## Calculated band gap, mean nearest-neighbour distance and density for crystals that contain fluorine

This brief covers 10 crystals that contain fluorine. Their band gap, mean nearest-neighbour distance and density were calculated with r2SCAN, run in VASP.

| crystal | band gap (eV) | mean nearest-neighbour distance (Å) | density (g/cm³) |
|---|---|---|---|
| K3LiF4 (Pm-3m) | 6.5 | 2.58 | 2.4 |
| LaF3 (ReO3 type) | 7.6 | 2.33 | 3.2 |
| BeF2 (fluorite) | 7.3 | 1.96 | 3.4 |
| MgF2 (fluorite) | 7.4 | 2.12 | 3.5 |
| K2MgNiF6 (P4/mmm) | 2.8 | 2.15 | 3.6 |
| CsRbZrF6 (P-3m1) | 7.6 | 2.24 | 4.2 |
| Sc2In2Sb3F3 (C2) | 0.0 | 2.42 | 4.8 |
| LiNb4O5F (P4/mmm) | 0.0 | 2.15 | 5.6 |
| TaO2F (P4/mmm) | 2.0 | 1.96 | 6.3 |
| Au4NF (P-43m) | 0.0 | 2.02 | 12.1 |

Where the band gap is larger, the density is mostly lower. Compare CsRbZrF6 with K3LiF4: the band gap is 7.6 eV against 6.5 eV, so larger for CsRbZrF6, while the density of CsRbZrF6 is higher, 4.2 g/cm³ against 2.4 g/cm³. Of all the entries, Au4NF has the highest density, at 12.1 g/cm³. The lowest density, 2.4 g/cm³, is found for K3LiF4.